# Crystals that contain barium: density, formation energy and volume per atom

Here are 8 crystals that contain barium with their density, formation energy and volume per atom. The values come from PBE calculations run in SIESTA 5.4.2. The mean atomic mass isn't a calculated result. It follows directly from the formula.

\begin{tabular}{lrrrrr}
\hline
crystal & structure & density (g/cm³) & formation energy (eV/atom) & mean atomic mass (u) & volume per atom (Å³) \\
\hline
BaSrHf2O6 & P4/mmm & 7.7 & -3.5312 & 67.8 & 14.6 \\
BaSr2Ti3O9 & P4/mmm & 5.3 & -3.3516 & 40.0 & 12.5 \\
BaTi2SnO6 & P4/mmm & 5.9 & -2.7669 & 44.8 & 12.7 \\
Ba2FeSnO6 & Fm-3m & 6.6 & -2.0628 & 54.5 & 13.8 \\
Ba3MgP2O & P4/mmm & 3.8 & -1.3474 & 73.5 & 32.5 \\
BaLaMn2Sb4 & I4mm & 6.3 & -0.6230 & 109.1 & 28.6 \\
BaZnFeH6 & F-43m & 4.6 & -0.1450 & 29.4 & 10.6 \\
Ba2Mg3Hf2Co2 & P2/m & 6.1 & 0.1356 & 91.4 & 25.0 \\
\hline
\end{tabular}

At the top end for volume per atom is Ba3MgP2O with 32.5 Å³. At the bottom is BaZnFeH6 with 10.6 Å³. There is a general tendency for the mean atomic mass to be higher where the volume per atom is larger, with some exceptions. One exception is Ba3MgP2O compared with BaLaMn2Sb4: the volume per atom of Ba3MgP2O is larger (32.5 Å³ against 28.6 Å³), but its mean atomic mass is lower, at 73.5 u against 109.1 u.